## Effective hole mass and minimum direct gap of crystals that contain boron: calculated values

The table below lists the effective hole mass and minimum direct gap of 14 crystals that contain boron. All values were calculated with PBE+D3(BJ) in VASP 6.6.1. Whether each of these crystals can be made is not settled by calculations of this type, and some have so far been described only on paper.

| crystal | structure | hole mass (mₑ) | minimum direct gap (eV) |
|---|---|---|---|
| B6PN5 | P-6m2 | 0.104 | 0.5 |
| AlB7As8 | P-6m2 | 0.377 | 0.5 |
| InB5Sb3N3 | C2 | 0.204 | 0.6 |
| AlBP2 | P-4m2 | 0.320 | 0.7 |
| Ga2InBN4 | Cm | 0.417 | 1.1 |
| Ga2B4P3N3 | Amm2 | 0.640 | 1.2 |
| GaBP2 | R3m | 0.265 | 1.2 |
| Al2B4P3N3 | Amm2 | 0.552 | 1.3 |
| AlB5As3N3 | C2 | 0.469 | 1.5 |
| Al3B5N8 | Imm2 | 1.389 | 1.6 |
| ScB7N8 | Amm2 | 5.234 | 1.7 |
| Sc2AlB3N6 | P-6 | 1.489 | 1.8 |
| Al2GaBN4 | Amm2 | 1.980 | 2.0 |
| AlB4N5 | Fmm2 | 1.278 | 3.0 |

Crystals with a larger effective hole mass generally have a larger minimum direct gap as well, although the relation is not strict. ScB7N8 and AlB4N5 do not follow the tendency. The effective hole mass is 5.234 mₑ for ScB7N8 and 1.278 mₑ for AlB4N5, so larger for ScB7N8, while the minimum direct gap of ScB7N8 (1.7 eV) is smaller than that of AlB4N5 (3.0 eV).